We calculated the density of states near the Fermi level and change in volume per atom of 12 point defects in crystals that contain silicon using PBEsol as implemented in VASP 6.6.1. The table below collects the values.

```
crystal     crystal structure                                                               defect  DOS within 0.4 eV of the Fermi level (states/eV per atom)  change in volume (%)
HfCo2Si2               I4/mmm                                                               10% Fe                                                       0.55                   0.2
CoNi3Si8                 Pmmm                                                             12.5% As                                                       0.28                   3.6
ZrTi2TaSi8               Pmm2                                                             12.5% Sb                                                       0.48                   6.5
Y3Si2I                  P-3m1                                           Sb-doped, cell of 24 atoms                                                       0.28                   1.9
Pd2SiGe                Pmn2_1                      12.5% Sb, −3% biaxial strain in the (010) plane                                                       0.28                   1.6
HfTiSi2                    Cm                                                             12.5% Ge                                                       0.35                   0.8
Pt8Si3Ge                 C2/m                                                             11.1% Ga                                                       0.28                   0.3
Si5GeC4                  Imm2                                                              12.5% B                                                       0.05                   2.1
Ni2RuSi6                P-3m1                                                               25% Fe                                                       0.37                  −0.7
RuSi                   P4/mmm  Pd-doped, −0.8% biaxial strain in the (001) plane, cell of 32 atoms                                                       0.27                   0.7
PtSi                     Pnma                                                             6.25% Ga                                                       0.23                   0.2
NiSi2                    Immm    In-doped, +2% biaxial strain in the (110) plane, cell of 24 atoms                                                       0.28                   1.6
```

Knowing the change in volume per atom of a crystal here said little about its density of states near the Fermi level. Among these crystals, ZrTi2TaSi8 with 12.5% Sb had the largest change in volume per atom, at 6.5 %, and Ni2RuSi6 with 25% Fe the smallest, at −0.7 %.